For 8 crystals that contain indium, elastic constant C12 and Grüneisen parameter were calculated with PBEsol, using VASP. The results are collected below.

\begin{tabular}{lrrr}
\hline
crystal & structure & C12 (GPa) & Grüneisen parameter at 300 K \\
\hline
ScInAu2 & Heusler & 114.43 & 2.484 \\
InAlN2 & P3m1 & 109.55 & 0.774 \\
LiIn2Pd & Heusler & 73.93 & 2.123 \\
InAgSe2 & R-3m & 55.76 & 2.235 \\
InP & zinc blende & 52.76 & 0.597 \\
AlIn2P3 & P3m1 & 48.63 & 0.519 \\
InAs & wurtzite & 41.97 & 0.568 \\
AlIn4P5 & I-4m2 & 32.37 & 0.478 \\
\hline
\end{tabular}

At 2.484, the Grüneisen parameter of ScInAu2 is the largest in the table. At 0.478, that of AlIn4P5 is the smallest. For most crystals, the larger the Grüneisen parameter, the higher the elastic constant C12. The trend does not always hold. InAgSe2 has a larger Grüneisen parameter than InAlN2 (2.235 against 0.774), yet its elastic constant C12 is lower: 55.76 GPa compared with 109.55 GPa. Averaged over the 3 crystals that contain phosphorus, the Grüneisen parameter is 0.531. For the remaining crystals it is 1.637.